Computed density and lattice parameter a in crystals of space group Pm-3m that contain oxygen

For 6 crystals of space group Pm-3m that contain oxygen, the density and lattice parameter a were calculated with HSE06, using VASP 6.6.1. The values are collected below. The column for mean atomic mass is taken from the formula alone.

```
crystal  density (g/cm³)  a (Å)  mean atomic mass (u)
Mg4SeO3            3.732  4.638                    28
Ca3SiO             2.616  4.707                    33
Sr3MgO4            4.652  5.005                    44
Ca3SnO             3.752  4.832                    51
Sr3CdO4            5.633  5.059                    55
Cd3SnO             7.683  4.672                    94
```

In most cases a crystal whose mean atomic mass is higher than another's also has a density that is higher. Compare Ca3SiO and Mg4SeO3: the mean atomic mass is 33 u for Ca3SiO and 28 u for Mg4SeO3, while the density is 2.616 g/cm³ and 3.732 g/cm³. So here the higher mean atomic mass goes with the lower density. Ca3SiO has the heavier atoms but still the lower density. This follows from the larger volume per atom in Ca3SiO: 20.86 Å³, against 12.47 Å³ in Mg4SeO3. Density is mean atomic mass over volume per atom, and the volume difference outweighs the mass difference. Of the crystals in the table, Cd3SnO has the highest density, 7.683 g/cm³, and Ca3SiO the lowest, 2.616 g/cm³.